## Computed densities of states near the Fermi level: crystals of space group P-6m2

SCAN calculations in VASP give the densities of states near the Fermi level shown below for 13 crystals of space group P-6m2. Structures were relaxed beforehand with r2SCAN. Unlike the other columns, the mean atomic mass follows from the formula alone.

| crystal | DOS within 0.2 eV of the Fermi level (states/eV per atom) | mean atomic mass (u) |
|---|---|---|
| Al2CdSnO6 | 0.102 | 38.1 |
| Ga2CdSnO6 | 0.097 | 46.7 |
| In2CdGeO6 | 0.078 | 51.1 |
| SrCu4CS | 0.222 | 55.1 |
| In2CdSnO6 | 0.089 | 55.7 |
| Cd3Ge3B2C2 | 0.321 | 60.1 |
| Ta2VRu2N5 | 0.614 | 68.5 |
| Cu7Ag | 0.301 | 69.1 |
| W2Mo3N5 | 0.579 | 72.6 |
| InCu3PdBi | 0.331 | 103.5 |
| HfRuWC | 0.436 | 118.9 |
| TaPt4Ge | 0.627 | 172.3 |
| TaPt6Mo | 0.518 | 180.9 |

Values of density of states near the Fermi level run from 0.078 states/eV per atom (In2CdGeO6) up to 0.627 states/eV per atom (TaPt4Ge). Crystals whose density of states near the Fermi level is higher tend to have a higher mean atomic mass as well.

This does not hold for Ta2VRu2N5 and InCu3PdBi. Although Ta2VRu2N5 has the higher density of states near the Fermi level (0.614 states/eV per atom against 0.331 states/eV per atom), its mean atomic mass of 68.5 u is lower than the 103.5 u of InCu3PdBi. In a further exception, the density of states near the Fermi level of Al2CdSnO6 is higher than that of In2CdGeO6, 0.102 states/eV per atom against 0.078 states/eV per atom, while its mean atomic mass is lower, 38.1 u against 51.1 u. The series Al2CdSnO6 0.102 states/eV per atom, Ga2CdSnO6 0.097 states/eV per atom, In2CdSnO6 0.089 states/eV per atom shows a density of states near the Fermi level that falls at every step down the group.

Calculations of this kind do not show whether all of these crystals can be made, and some exist only on paper.